Calculated volume per atom and density of crystals that contain mercury

LAMMPS calculations at the Stillinger-Weber level gave the volume per atom and density of 10 crystals that contain mercury shown in the table. The mean atomic mass given in the table is obtained from the formula, not from the calculations.

| crystal | mean atomic mass (u) | volume per atom (Å³) | density (g/cm³) |
|---|---|---|---|
| Hg4Te3Se (Cm) | 158 | 32.2 | 8.14 |
| Hg3Te2Se (C222_1) | 156 | 31.8 | 8.16 |
| HgCdTe2 (I-42d) | 142 | 33.8 | 6.97 |
| Hg6Se5S (Cm) | 136 | 27.6 | 8.17 |
| ZnCd2HgTe4 (I-4) | 125 | 32.4 | 6.41 |
| Zn2Hg4Te3S3 (P3m1) | 118 | 26.7 | 7.31 |
| Zn3HgTe4 (Amm2) | 113 | 29.6 | 6.36 |
| Cd3HgSe4 (R3m) | 107 | 27.8 | 6.37 |
| Zn3HgSe4 (R3m) | 89 | 24.0 | 6.16 |
| Zn7HgSe4S4 (Pm) | 69 | 22.1 | 5.19 |

A larger volume per atom usually goes together with a higher mean atomic mass in this table. The trend is broken by HgCdTe2 and Hg4Te3Se. With 33.8 Å³, HgCdTe2 has a larger volume per atom than Hg4Te3Se with 32.2 Å³, but the mean atomic mass of HgCdTe2 (142 u) is lower than that of Hg4Te3Se (158 u). The same kind of exception occurs for ZnCd2HgTe4 and Hg3Te2Se. Although ZnCd2HgTe4 has the larger volume per atom of the two (32.4 Å³ against 31.8 Å³), its mean atomic mass is lower: 125 u against 156 u. For the 6 crystals that contain tellurium, the mean volume per atom is 31.1 Å³. The rest have a mean of 25.4 Å³.